**Results for silver-doped crystals: distance to the site's neighbours and density of states near the Fermi level**

I computed the distance to the site's neighbours and density of states near the Fermi level of 18 silver-doped crystals at the r2SCAN level with the unnamed plane-wave code, and the table below summarizes the values.

| crystal | crystal structure | defect | mean distance to neighbours (Å) | DOS within 0.4 eV of the Fermi level (states/eV per atom) |
|---|---|---|---|---|
| Ba3Zn2Au2P4 | P-3m1 | Ag-doped, cell of 44 atoms | 2.65 | 0.08 |
| CoNi3Si8 | Cmmm | Ag-doped, cell of 24 atoms | 2.49 | 0.23 |
| RuB2 | Pmmn | Ag-doped, cell of 48 atoms | 2.28 | 0.26 |
| CaNi4O8 | R-3m | Ag-doped, cell of 26 atoms | 2.11 | 0.28 |
| NiSi | Pnma | Ag-doped, cell of 32 atoms | 2.58 | 0.28 |
| WSi2 | I4/mmm | Ag-doped, cell of 27 atoms | 2.67 | 0.28 |
| Ni3PtSi4 | Pm | Ag-doped, cell of 32 atoms | 2.60 | 0.29 |
| LuInAu2 | Heusler | Ag-doped, cell of 32 atoms | 3.01 | 0.34 |
| Cu3SbTe4 | I-42m | Ag-doped, cell of 32 atoms | 2.74 | 0.37 |
| Cu3Pt | Cu3Au type | Ag-doped, cell of 32 atoms | 2.63 | 0.37 |
| HfNi2Si2 | I4/mmm | Ag-doped, cell of 25 atoms | 2.40 | 0.48 |
| Ir3W | P6_3/mmc | Ag-doped, cell of 24 atoms | 2.77 | 0.57 |
| Ti2Cu | I4/mmm | Ag-doped, cell of 27 atoms | 2.81 | 0.65 |
| Ti2PdPt9 | P4/mmm | Ag-doped, cell of 24 atoms | 2.81 | 0.65 |
| SrHg | CsCl type | Ag-doped, cell of 32 atoms | 3.42 | 0.66 |
| Au3Pt5 | I4/mmm | Ag-doped, cell of 32 atoms | 2.82 | 0.81 |
| VPt3 | Cu3Au type | Ag-doped, cell of 32 atoms | 2.78 | 0.83 |
| MgPd2Pt5 | I4/mmm | Ag-doped, cell of 32 atoms | 2.81 | 0.87 |

The smallest distance to the site's neighbours in this set is that of Ag-doped CaNi4O8 (2.11 Å), and the largest is that of Ag-doped SrHg (3.42 Å). There is a general tendency for the distance to the site's neighbours to be larger when the density of states near the Fermi level is higher. For Ag-doped HfNi2Si2 and Ag-doped WSi2, the trend is reversed: Ag-doped HfNi2Si2 has the higher density of states near the Fermi level of the two (0.48 states/eV per atom and 0.28 states/eV per atom), but the distance to the site's neighbours of Ag-doped HfNi2Si2 (2.40 Å) is smaller than that of Ag-doped WSi2 (2.67 Å). Separating the 5 crystals that contain nickel from the rest gives mean distances to the site's neighbours of 2.44 Å and 2.78 Å, respectively.